Below, surface energy, minimum direct gap and ionisation energy for 10 films that contain tin. All of it was calculated in the unnamed plane-wave code at the PBE level.

| crystal | crystal structure | film | surface energy (J/m²) | minimum direct gap (eV) | ionisation energy (eV) |
|---|---|---|---|---|---|
| MgSnO3(11-20) | R-3 | 10.7 Å | 1.42 | 1.307 | 6.738 |
| SnPbTe2(010) | C2/m | 4.6 Å | 0.16 | 0.931 | 4.514 |
| SnSiO4(100) | I-4 | 13.1 Å | 0.73 | 2.522 | 7.990 |
| Si3Ge2SnC2(11-20) | P3m1 | 3.6 Å | 0.51 | 0.827 | 4.667 |
| SnS2(110) | I-42d | 10.9 Å | 0.49 | 1.491 | 6.571 |
| NaSnP(11-20) | P6_3mc | 9.8 Å | 0.60 | 0.335 | 3.809 |
| SnO2(0001) | P3_121 | 6.4 Å | 0.76 | 1.542 | 8.016 |
| Tl2SnCl6(111) | Fm-3m | 17.8 Å | 0.03 | 2.546 | 7.338 |
| ZnSnO3(001) | C2/m | 7.6 Å | 0.77 | 1.696 | 7.668 |
| Mg2SnO4(100) | Pbam | 10.4 Å | 1.49 | 1.890 | 6.541 |

A higher ionisation energy usually comes with a larger minimum direct gap here, with some exceptions. The trend fails for SnO2(0001) and Tl2SnCl6(111). SnO2(0001) leads in ionisation energy, 8.016 eV to 7.338 eV, and yet its minimum direct gap of 1.542 eV is smaller than the 2.546 eV of Tl2SnCl6(111). A further case that does not fit is MgSnO3(11-20) against Mg2SnO4(100). Here MgSnO3(11-20) has the higher ionisation energy, 6.738 eV to 6.541 eV, but its minimum direct gap is smaller, 1.307 eV to 1.890 eV. Looking at minimum direct gap, the range runs from 0.335 eV for NaSnP(11-20) up to 2.546 eV for Tl2SnCl6(111).